### Calculated band gaps for crystals that contain tin

Calculated band gaps of 13 crystals that contain tin. Method BLYP, program Quantum ESPRESSO. Prior structure relaxation: PBE. Mean atomic mass follows from the formula, not from the calculations.

```
crystal       structure  mean atomic mass (u)  band gap (eV)
GeSnO4            F-43m                 42.56            1.8
Sr2TiSnO6        P4/mmm                 43.78            1.9
Si4Sn              R-3m                 46.21            0.3
Cd2GeSnO6            R3                 51.22            0.7
RbKLa2Sn4O12     I4/mmm                 53.46            1.1
WSnO5            Pmn2_1                 54.65            1.0
TiSnPb2O6          Pmm2                 67.70            2.0
TiSnPb2O6          P4mm                 67.70            1.2
SnP                I4mm                 74.84            0.0
SnP           rock salt                 74.84            0.0
CuAg2Sn            P3m1                 99.50            0.0
Hf4AlNi4Sn         P4/m                109.44            0.0
Hf2Ni2Sn         P4/mbm                118.62            0.0
```

The 7 crystals that contain oxygen have a mean band gap of 1.4 eV, the others 0.0 eV. Mostly, a crystal with a higher mean atomic mass has a smaller band gap. Against the trend, TiSnPb2O6 (Pmm2) has a higher mean atomic mass than Si4Sn, 67.70 u against 46.21 u, while its band gap of 2.0 eV is larger than the 0.3 eV of Si4Sn.